Computed effective hole masses across crystals that contain niobium

I run PBE calculations in VASP for 15 crystals that contain niobium, and the table shows the resulting effective hole masses. I relaxed the crystal structures beforehand with PBEsol, a different method from the one behind these values. The column with the mean atomic mass needs no calculation beyond the formula.

```
crystal                 mean atomic mass (u)  hole mass (mₑ)
LiNbS3 (C2/m)                          39.21            0.37
NbSn2SbO6 (Amm2)                       54.81            0.58
NbVMn2O7 (Cm)                          33.25            1.21
ScNbO4 (P-4m2)                         33.64            1.28
LaNbO4 (Cmmm)                          49.30            1.35
Sr5Ta2Nb2O15 (P-3m1)                   51.07            1.44
Ba2Sr3Ta2Nb2O15 (P3m1)                 55.22            1.44
NbAg3O4 (C2/c)                         60.06            1.57
YNbO4 (P2/c)                           40.97            1.75
Li2TaNbO6 (P4/m)                       38.37            1.79
LaYNb2O8 (C2)                          45.13            1.82
NbInO4 (Cmmm)                          45.29            1.98
YScTaNbO8 (P2)                         44.64            2.03
Nb2O5 (Cmmm)                           37.97            2.13
TaNbAl2O8 (Cm)                         37.98            2.82
```

TaNbAl2O8 has the largest effective hole mass in the table, 2.82 mₑ, and LiNbS3 the smallest, 0.37 mₑ. Between the effective hole mass and the mean atomic mass, this table shows no clear relation.

This kind of calculation leaves open whether each of these crystals can be made, and a few of them exist only on paper.